Calculated product of resistivity and mean free path and Drude plasma energy for crystals of two elements

For 7 crystals of two elements, product of resistivity and mean free path and Drude plasma energy were computed using PBE in FLEUR, and the results are collected below. Structures used here were first relaxed at the PBEsol level. Mean atomic masses come from the formulas, not from the calculations.

| crystal | structure | mean atomic mass (u) | resistivity × mean free path (×10⁻¹⁶ Ω m²) | Drude plasma energy (eV) |
|---|---|---|---|---|
| CdAg | CsCl type | 110.14 | 8.9 | 9.250 |
| SnAs | rock salt | 96.82 | 9.3 | 8.861 |
| IrRu | WC type | 146.64 | 5.0 | 8.185 |
| NiI | rock salt | 92.80 | 8.1 | 6.165 |
| ScCd | CsCl type | 78.68 | 11.3 | 4.161 |
| YMg | CsCl type | 56.61 | 11.1 | 3.828 |
| TiC | rock salt | 29.94 | 23.3 | 3.622 |

Broadly, where the mean atomic mass is higher, the product of resistivity and mean free path is smaller. Not every pair fits. CdAg has 110.14 u for the mean atomic mass and NiI has 92.80 u, but the product of resistivity and mean free path of CdAg (8.9 ×10⁻¹⁶ Ω m²) is larger than that of NiI (8.1 ×10⁻¹⁶ Ω m²). At 23.3 ×10⁻¹⁶ Ω m², the product of resistivity and mean free path of TiC is the largest in the set, while IrRu sits at the bottom with 5.0 ×10⁻¹⁶ Ω m².